We calculate the elastic constant C13, Poisson's ratio and mean nearest-neighbour distance of 16 crystals of space group P3m1. We use SevenNet-0 and run the calculations in SevenNet. The table below shows the results. No calculation gives the mean atomic mass. We take it from the formula.

```
crystal	C13 (GPa)	Poisson's ratio	mean nearest-neighbour distance (Å)	mean atomic mass (u)
NbSi7C8	110	0.28	1.904	24
Al2PN	94	0.33	2.011	25
Al2Ga3InN6	103	0.29	1.951	38
Al2AsP	50	0.31	2.405	40
Al3CoNiRh	121	0.39	2.497	50
Be3HgSe2S2	37	0.30	2.199	56
CoNiCu	107	0.37	2.497	60
Zn3TeS2	41	0.35	2.411	65
AlCuAg	88	0.41	2.602	66
ZnCd2HgS4	38	0.36	2.498	77
In2BAs3	42	0.37	2.409	78
TiWC	147	0.32	2.110	81
In2SbP	28	0.36	2.654	96
Cd2TeS	29	0.38	2.650	96
Mg2HgTe2Se	26	0.35	2.757	97
AlAuTe2	37	0.41	2.663	120
```

Crystals with a larger mean nearest-neighbour distance mostly have a higher Poisson's ratio as well. An exception is Mg2HgTe2Se against Al3CoNiRh: Mg2HgTe2Se has the larger mean nearest-neighbour distance of the two (2.757 Å against 2.497 Å), yet its Poisson's ratio of 0.35 is lower than that of Al3CoNiRh (0.39).

Keep in mind that calculations of this kind cannot tell us whether every crystal here can be made. Some are only known on paper.